For 10 crystals that contain carbon, we calculated the densities of states near the Fermi level with LAK, using VASP 6.6.1. The results are collected in the table below. Structural relaxation was carried out separately, with PBE, ahead of these calculations. We include the mean atomic mass for reference. It is obtained from the formula, not computed. Calculations of this kind do not tell us whether all of these crystals can be made, and some of them exist only on paper.

```
crystal    structure  DOS within 0.2 eV of the Fermi level (states/eV per atom)  mean atomic mass (u)
CaFeCO2       P4/mmm                                                       0.19                  28.0
Ti4MoC5         R-3m                                                       0.21                  34.7
MgAlNi6C2     P4/mmm                                                       0.54                  42.7
V4C            Pm-3m                                                       1.12                  43.2
TiRu3CN3        P3m1                                                       0.51                  50.6
HfTi2CN2      I4/mmm                                                       0.36                  52.4
Nb3CN2          Immm                                                       0.41                  53.1
Nb2SiC          Pmmn                                                       0.52                  56.5
Ta2NbCN2        Amm2                                                       0.21                  82.5
ZrHf4CN4         R3m                                                       0.30                  87.3
```

Knowing the mean atomic mass of a crystal in this set says little about its density of states near the Fermi level. The density of states near the Fermi level ranges from 0.19 states/eV per atom for CaFeCO2 to 1.12 states/eV per atom for V4C.